For 10 crystals of space group Amm2 I computed the formation energy and minimum optical phonon frequency using PBEsol as implemented in VASP 6.6.1. The values are collected below.

\begin{tabular}{lrr}
\hline
crystal & formation energy (eV/atom) & min. optical phonon at Γ (cm⁻¹) \\
\hline
HfTiGe2O6 & -2.39 & -197.32 \\
NaLiTa2O6 & -2.70 & -180.22 \\
LiNbO3 & -2.58 & -146.99 \\
ZnSnO3 & -1.37 & -29.07 \\
CsPbIBr2 & -1.32 & -26.76 \\
Ga3InBiAs3 & -0.16 & 29.99 \\
Al2GaInSb4 & -0.09 & 30.89 \\
Hf3TiN2 & -1.41 & 37.85 \\
Ga4Sb3As & -0.14 & 39.22 \\
PdPtGe & -0.49 & 56.77 \\
\hline
\end{tabular}

Crystals with a higher minimum optical phonon frequency mostly have a higher formation energy as well, though not without exceptions. Compare PdPtGe with Al2GaInSb4: the first has the higher minimum optical phonon frequency (56.77 cm⁻¹ against 30.89 cm⁻¹) and still the lower formation energy (-0.49 eV/atom against -0.09 eV/atom).

I list imaginary phonon frequencies as negative numbers in the table. Where one appears, the structure is not stable in the form given here. Calculations like these do not show whether all of these crystals can be made, and some of them exist only on paper.